Table: density and volume per atom of crystals that contain carbon

Listed below are the density and volume per atom of 10 crystals that contain carbon, as calculated with r2SCAN in VASP. The mean atomic mass is taken from the formula of each crystal rather than from the calculations.

```
crystal	structure	mean atomic mass (u)	density (g/cm³)	volume per atom (Å³)
Ta3C2	P-3m1	113.37	14.7	12.8
La2FeCo2C	Immm	77.26	7.2	17.9
ZrC	rock salt	51.62	6.6	13.1
CdSb2C	I-42d	91.99	6.4	23.8
Sn2C	P3m1	83.14	6.3	21.9
Ti2AlC	P6_3/mmc	33.68	4.0	13.9
SiC	wurtzite	20.05	3.2	10.3
SiC2	P-3m1	17.37	3.2	9.0
Be2C	antifluorite	10.01	2.5	6.8
Be3C	I4/mmm	9.76	2.3	7.0
```

CdSb2C has the largest volume per atom of all entries (23.8 Å³), while Be2C has the smallest (6.8 Å³). In most cases, the crystal with the larger volume per atom also has the higher mean atomic mass. This does not hold for La2FeCo2C and Ta3C2. The volume per atom of La2FeCo2C is larger (17.9 Å³ against 12.8 Å³), but its mean atomic mass of 77.26 u is lower than the 113.37 u of Ta3C2.